The following table gives calculated values of the bulk modulus, Drude plasma energy and c-axis product of resistivity and mean free path for 7 crystals of three elements. All calculations were carried out with PBEsol in VASP.

```
crystal  structure  bulk modulus (GPa)  Drude plasma energy (eV)  c-axis product of resistivity and mean free path (×10⁻¹⁶ Ω m²)
NiPt2Ru     P4/mmm               288.3                       6.9                                                             5.0
VMoC2        P-3m1               331.1                       5.0                                                             7.2
AlRh2W      P4/mmm               263.2                       5.3                                                            14.7
LaZnSi    P6_3/mmc                84.3                       3.5                                                            19.2
TaNbW2        P4mm               255.0                       7.7                                                             7.7
Nb2CN       P4/mmm               328.5                       8.5                                                             5.6
ZrTaAl2     P4/mmm               136.2                       5.3                                                            11.6
```

The highest bulk modulus in the table was that of VMoC2, 331.1 GPa, and the lowest was that of LaZnSi, 84.3 GPa. As a tendency, the bulk modulus decreased across the table as the c-axis product of resistivity and mean free path increased. One exception was VMoC2: its c-axis product of resistivity and mean free path was larger than that of NiPt2Ru (7.2 ×10⁻¹⁶ Ω m² against 5.0 ×10⁻¹⁶ Ω m²), yet its bulk modulus, 331.1 GPa, was higher than the 288.3 GPa of NiPt2Ru.